This table contains 11 crystals of space group Fm-3m. Their densities of states near the Fermi level were computed in FLEUR with WC. The structures used here had been relaxed beforehand with PBEsol. Unlike the other columns, the mean atomic mass follows directly from the formula.

\begin{tabular}{lrr}
\hline
crystal & mean atomic mass (u) & DOS within 0.2 eV of the Fermi level (states/eV per atom) \\
\hline
NbHg6 & 185 & 0.89 \\
MnNi6Pt & 75 & 1.22 \\
GaPt7 & 179 & 1.13 \\
Ag3Sn & 111 & 0.22 \\
Cu3Sn & 77 & 0.21 \\
GaNi3 & 61 & 0.78 \\
Li3Y & 27 & 1.21 \\
YSn3 & 111 & 0.71 \\
TiNbCl6 & 44 & 0.61 \\
Zn7Mo & 69 & 0.30 \\
TaNb3 & 115 & 1.46 \\
\hline
\end{tabular}

In this set, the mean atomic mass and the density of states near the Fermi level appear to be unrelated.